The table holds calculated volume per atom and density of 9 crystals that contain tungsten. Method: PET-OMat-S. Program: UPET. The mean atomic mass comes from the formula, not from the calculations.

```
crystal             volume per atom (Å³)  mean atomic mass (u)  density (g/cm³)
TaW6 (R-3)                          16.4                183.43             18.6
ZrW2 (cubic Laves)                  18.8                152.97             13.5
Ta3W3N4 (P4mm)                      11.9                115.04             16.1
HfWN2 (P-6m2)                       11.0                 97.59             14.7
TaWMo2N4 (P3m1)                     10.4                 76.59             12.3
AlCo6W (P-6m2)                      11.4                 70.55             10.3
Nb2WCN2 (Amm2)                      11.0                 68.28             10.3
Cr2WB3 (Amm2)                        9.2                 53.38              9.7
TiWSi2O8 (Pmm2)                      9.8                 34.66              5.9
```

The volume per atom is largest for ZrW2 (18.8 Å³) and smallest for Cr2WB3 (9.2 Å³). Crystals with a larger volume per atom mostly have a higher mean atomic mass as well. Compare AlCo6W and HfWN2. For AlCo6W, the volume per atom is 11.4 Å³, for HfWN2 it is 11.0 Å³. So the volume per atom of AlCo6W is larger. But the mean atomic mass of AlCo6W, 70.55 u, is lower than that of HfWN2, 97.59 u.